**Calculated maximum gap near the Fermi level and distance to the site's neighbours for point defects in crystals that contain antimony**

We start from a table of 16 point defects in crystals that contain antimony. The columns give the maximum gap near the Fermi level and distance to the site's neighbours, which were obtained from r2SCAN+rVV10 calculations run in the unnamed code.

| crystal | crystal structure | defect | max. gap near the Fermi level (eV) | mean distance to neighbours (Å) |
|---|---|---|---|---|
| Al2InSbAs2 | P3m1 | 11.1% Se | 0.360 | 2.6522 |
| Sb2Te3 | R-3m | 7.14% Cu | 0.583 | 3.2145 |
| GaCdSbS | R3m | Pb-doped, cell of 28 atoms | 0.304 | 2.8343 |
| Ti2GaPt2Sb | I-42d | V-doped, cell of 24 atoms | 0.325 | 2.8632 |
| Bi3SbTe6 | R3m | Hf-doped, cell of 40 atoms | 0.610 | 2.9178 |
| Ge4Sb2Te7 | R-3m | Cl-doped, cell of 52 atoms | 0.358 | 3.0499 |
| Sb2S3 | Pnma | Cu-doped, cell of 40 atoms | 1.038 | 2.4003 |
| Al2Ga3InSb6 | P31m | Cd-doped, cell of 36 atoms | 0.296 | 2.7696 |
| SnSb2Te4 | R-3m | I-doped, cell of 28 atoms | 0.470 | 3.2169 |
| KSbO3 | R-3 | Pb-doped, cell of 40 atoms | 3.253 | 2.7103 |
| MgTiNi2Sb2 | I-42d | Co-doped, cell of 24 atoms | 0.483 | 2.5526 |
| SbI3 | R-3 | Pb-doped, −0.5% biaxial strain in the (0001) plane, cell of 32 atoms | 2.265 | 3.1649 |
| Ge2Sb4Te7Se | Cm | Cd-doped, cell of 28 atoms | 0.316 | 3.0053 |
| FeSbO4 | Cmmm | F-doped, cell of 24 atoms | 1.137 | 2.1596 |
| Sb2TeSe2 | R3m | Bi-doped, cell of 35 atoms | 0.520 | 2.9564 |
| Cs3K2AgSb2 | R-3m | Cd-doped, cell of 32 atoms | 1.387 | 2.7144 |

There is no obvious tendency linking distance to the site's neighbours and maximum gap near the Fermi level among these crystals.